**Calculated density, lattice parameter a and Young's modulus of crystals of space group P3m1 that contain arsenic**

We begin with a table of 15 crystals of space group P3m1 that contain arsenic. It shows the density, lattice parameter a and Young's modulus of each crystal, calculated in SevenNet 0.13.0 with SevenNet-0.

<table>
<tr><th>crystal</th><th>density (g/cm³)</th><th>a (Å)</th><th>Young's modulus (GPa)</th></tr>
<tr><td>Ca4As2S</td><td>2.2</td><td>4.9125</td><td>19</td></tr>
<tr><td>Al4SbAs2P</td><td>3.5</td><td>4.0688</td><td>70</td></tr>
<tr><td>Li3LaAsP</td><td>3.9</td><td>4.3094</td><td>81</td></tr>
<tr><td>Al3Sb2As</td><td>4.0</td><td>4.2788</td><td>55</td></tr>
<tr><td>Al2GaAs3</td><td>4.1</td><td>4.0563</td><td>82</td></tr>
<tr><td>Cd2AsCl</td><td>4.5</td><td>4.4750</td><td>20</td></tr>
<tr><td>AlInSbAs</td><td>4.7</td><td>4.3997</td><td>46</td></tr>
<tr><td>Cd2AsBr</td><td>4.7</td><td>4.4995</td><td>13</td></tr>
<tr><td>AlIn2As3</td><td>4.8</td><td>4.2629</td><td>55</td></tr>
<tr><td>Cd2AsI</td><td>4.9</td><td>4.5432</td><td>16</td></tr>
<tr><td>AlIn2SbAs2</td><td>4.9</td><td>4.3412</td><td>43</td></tr>
<tr><td>TiGaInAs3</td><td>4.9</td><td>4.1394</td><td>38</td></tr>
<tr><td>In3TlAs4</td><td>5.8</td><td>4.4026</td><td>39</td></tr>
<tr><td>EuZn2AsP</td><td>6.1</td><td>4.1697</td><td>58</td></tr>
<tr><td>ZnInNiAs</td><td>7.3</td><td>4.0200</td><td>38</td></tr>
</table>

The Young's modulus ranges from 13 GPa for Cd2AsBr to 82 GPa for Al2GaAs3. The table suggests an inverse connection between Young's modulus and lattice parameter a. Crystals with a higher Young's modulus usually show a smaller lattice parameter a. The tendency does not hold for every pair. Compare Li3LaAsP and ZnInNiAs: Li3LaAsP has the higher Young's modulus (81 GPa against 38 GPa), while its lattice parameter a is larger (4.3094 Å against 4.0200 Å). As we go down the group in the series Cd2AsCl 20 GPa, Cd2AsBr 13 GPa, Cd2AsI 16 GPa, the Young's modulus does not follow a steady trend. It is useful to divide the table into two groups. For the 3 crystals that contain cadmium, the mean Young's modulus is 16 GPa. For the other crystals it is 52 GPa.